Calculated minimum direct gap and surface energy for films that contain oxygen

The following data cover 8 films that contain oxygen. For each, the table gives the minimum direct gap and surface energy, calculated with PBEsol in the unnamed plane-wave code.

```
crystal	crystal structure	film	minimum direct gap (eV)	surface energy (J/m²)
La2O3(0001)	P-3m1	6.0 Å	4.049	0.8
SiO2(110)	rutile	8.9 Å	3.573	1.4
Al2O3(11-20)	R3m	7.5 Å	3.345	1.7
Na2Be2O3(001)	P2_1/c	4.9 Å	3.099	0.8
MgZnO2(11-20)	P3m1	9.8 Å	2.073	1.2
MgSb2O6(100)	P4_2/mnm	4.7 Å	1.839	1.3
MgZn4O5(100)	I-4	10.8 Å	1.157	1.7
Cu2O(311)	Pn-3m	3.8 Å	0.463	0.9
```

No clear connection between the minimum direct gap and the surface energy can be seen in these data.